### Calculated net spin moment per atom and work function: films with (001) faces

This table covers 11 films with (001) faces. For each crystal it gives net spin moment per atom and work function, as calculated with PBEsol in VASP 6.6.1.

```
crystal        crystal structure                    film  net moment per atom (μB)  work function (eV)
CoCu2(001)                I4/mmm                  22.0 Å                       0.5               4.707
Mn2CoO3(001)                Immm                   8.9 Å                       1.9               3.792
CrFeSi2(001)                P2_1                   4.5 Å                       0.6               4.703
Fe(001)                      bcc                   5.6 Å                       2.6               4.091
FeCo(001)                   Imma                   4.0 Å                       2.2               4.891
FeCo3(001)                     –  8 Å, Fe at the surface                       1.9               5.183
MnFe2Ni3(001)               P2/m                  12.2 Å                       1.6               4.991
Fe2CoPt(001)                Cmcm                   8.1 Å                       2.0               4.917
Al2CoPt(001)                P2_1                  14.2 Å                       0.1               4.668
CoPt(001)                   C2/m                   4.4 Å                       1.2               5.412
FeCo2(001)                     –  8 Å, Fe at the surface                       1.9               5.102
```

The work function is largest for CoPt(001) (5.412 eV). It is smallest for Mn2CoO3(001) (3.792 eV). No clear link between the work function and the net spin moment per atom appears in these data.